Listed: maximum shift of a host atom and outward shift of the neighbours of 10 point defects in crystals that contain aluminium, computed with CHGNet 0.3.0 in the chgnet package.

| crystal | crystal structure | defect | max. shift of a host atom (Å) | mean outward shift of neighbours (Å) |
|---|---|---|---|---|
| Al5In3N8 | Pm | N vacancy (site 2 of 8), cell of 31 atoms | 0.239 | 0.1 |
| GaAlAs2 | P3m1 | Al-on-As antisite (site 5 of 6), cell of 36 atoms | 0.162 | 0.1 |
| AlIn5P6 | Pm | Al-on-In antisite (site 1 of 5), cell of 24 atoms | 0.173 | -0.1 |
| AlGaIn2O6 | R3 | Ga vacancy, cell of 39 atoms | 0.232 | 0.2 |
| AlFe2BiO6 | R3 | Al vacancy, cell of 39 atoms | 0.952 | 0.3 |
| AlFeBi2O6 | R3 | Al-on-Bi antisite (site 2 of 2), cell of 40 atoms | 0.495 | -0.3 |
| YAl3O6 | C2/m | Al vacancy (5-fold site), cell of 29 atoms | 0.479 | 0.1 |
| Al3As2P | P3m1 | Al vacancy (site 1 of 6), cell of 35 atoms | 0.374 | -0.1 |
| Al | P6_3/mmc | Al vacancy (site 1 of 2), cell of 35 atoms | 0.075 | 0.0 |
| NaAlSi2O6 | C2/c | Al vacancy, cell of 39 atoms | 0.270 | 0.1 |

The maximum shift of a host atom and the outward shift of the neighbours vary independently of each other in this set, as far as can be seen. At 0.952 Å, the maximum shift of a host atom of the Al vacancy in AlFe2BiO6 is the largest in the table. The smallest is that of the Al vacancy in Al, at 0.075 Å.